Calculated densities of states near the Fermi level for crystals of four elements

This table holds calculated densities of states near the Fermi level for 6 crystals of four elements. The calculations used PBE and were run in GPAW 26.7.0. For the structures, I used the result of a relaxation with rev-vdW-DF2 done before these runs. The mean atomic mass is fixed by the formula of each crystal, so it is not an output of the calculations.

| crystal | structure | DOS within 0.2 eV of the Fermi level (states/eV per atom) | mean atomic mass (u) |
|---|---|---|---|
| Ti2SbAsTe5 | P3m1 | 0.773 | 103.4 |
| CoMoSe2S2 | Cm | 0.694 | 62.8 |
| TaMoTeSe3 | P3m1 | 0.560 | 106.9 |
| MoSnTe3S | P3m1 | 0.379 | 104.9 |
| MoGeSe2S2 | Cm | 0.377 | 65.1 |
| GaInSbBr | P3m1 | 0.256 | 96.6 |

- Of the crystals in the table, Ti2SbAsTe5 has the highest density of states near the Fermi level, at 0.773 states/eV per atom, and GaInSbBr has the lowest density of states near the Fermi level, at 0.256 states/eV per atom.
- Knowing the mean atomic mass of a crystal in this set says little about its density of states near the Fermi level.
- A pair with almost equal mean atomic mass is Ti2SbAsTe5 and MoSnTe3S, at 103.4 u and 104.9 u. Their density of states near the Fermi level differs clearly, at 0.773 states/eV per atom and 0.379 states/eV per atom.